For this table we took 9 crystals that contain arsenic and ran PBE+D3(BJ) calculations in VASP to get their band gaps. Before any of this, the crystal structures had been relaxed with PBEsol. Unlike the other columns, the mean atomic mass needed no calculation, since the formula fixed it.

| crystal | structure | mean atomic mass (u) | band gap (eV) |
|---|---|---|---|
| In2SbAs | R3m | 106.6 | 0.00 |
| Ga3Sb2As | Imm2 | 87.9 | 0.00 |
| InSbAsP | Pmm2 | 85.6 | 0.00 |
| Al5In2Sb6As | Cm | 83.6 | 0.63 |
| GaAs | zinc blende | 72.3 | 0.38 |
| AlInAsP | Pmm2 | 61.9 | 1.12 |
| AlBSbAs | Pm | 58.6 | 0.00 |
| Al2GaAs3 | Imm2 | 58.1 | 1.39 |
| Al2BSbAs2 | Imm2 | 56.1 | 0.84 |

The mean atomic mass alone did not settle the band gap. AlBSbAs at 58.6 u and Al2GaAs3 at 58.1 u were close in mean atomic mass, yet their band gaps were 0.00 eV and 1.39 eV. On the whole, mean atomic mass and band gap pulled in opposite directions here. Where the mean atomic mass was higher, the band gap was mostly smaller. One exception was Al5In2Sb6As against AlBSbAs. Al5In2Sb6As had the higher mean atomic mass (83.6 u against 58.6 u), yet its band gap was larger, 0.63 eV against 0.00 eV. The calculations said nothing about whether all of these crystals can be made. A few of them exist only on paper.